### Band gap and formation energy of crystals that contain indium

The band gap and formation energy of 14 crystals that contain indium are tabulated below. I obtained them from calculations with PBE, carried out in ABINIT 10.8.3.

| crystal | structure | band gap (eV) | formation energy (eV/atom) |
|---|---|---|---|
| Y2Sc2AlInN6 | C2 | 1.1 | −1.2358 |
| AlInO3 | R3c | 2.3 | −2.1830 |
| Rb4InAgH8 | Cmmm | 0.0 | 0.0728 |
| InB5P6 | Cm | 0.0 | −0.1251 |
| AlGaInSb3 | Cm | 0.0 | −0.1295 |
| GaInAs2 | P3m1 | 0.0 | −0.2567 |
| GaIn3Br3 | Pm-3m | 0.0 | −0.5226 |
| InAlN2 | R-3m | 1.7 | −0.3131 |
| YAl4Ga2InO12 | R3 | 2.8 | −2.4383 |
| InAgB4C4 | P2/m | 0.0 | 0.2698 |
| Ga2In4As3N3 | Cm | 0.0 | 0.0298 |
| In2SbP | P3m1 | 0.0 | −0.1105 |
| Y4Sc2AlInN8 | Pm | 0.6 | −1.3461 |
| In2Pt10CS | Pmmm | 0.0 | 0.0166 |

Formation energy and band gap broadly move in opposite directions. Most crystals with a higher formation energy have a smaller band gap. Not every crystal fits. Compared with Y4Sc2AlInN8, InAlN2 has a higher formation energy (−0.3131 eV/atom versus −1.3461 eV/atom) but a larger band gap (1.7 eV versus 0.6 eV).